**Calculated effective hole mass and effective electron mass for sheets that contain selenium**

Each of the 7 sheets that contain selenium in this table has its effective hole mass and effective electron mass given, calculated with LDA in CP2K. The geometries come from an earlier relaxation with r2SCAN+D3(BJ), not from the method used for the values.

| crystal | form | hole mass (mₑ) | electron mass (mₑ) |
|---|---|---|---|
| BiSbTe2Se | single layer | 0.46 | 0.10 |
| GaSe | 2 layers | 2.24 | 0.13 |
| Ga2TeSe | 3 layers | 1.57 | 0.13 |
| In4TeSeS2 | 2 layers | 0.26 | 0.17 |
| Ga4Se3S | single layer | 2.90 | 0.18 |
| MoSeS | 2 layers | 1.17 | 0.56 |
| ScSiSe3 | single layer | 0.30 | 0.66 |

The effective hole mass ranges from 0.26 mₑ for In4TeSeS2 up to 2.90 mₑ for Ga4Se3S. The effective electron mass and the effective hole mass vary here without any clear connection. The 3 crystals that contain gallium have a mean effective hole mass of 2.24 mₑ. The others average 0.55 mₑ.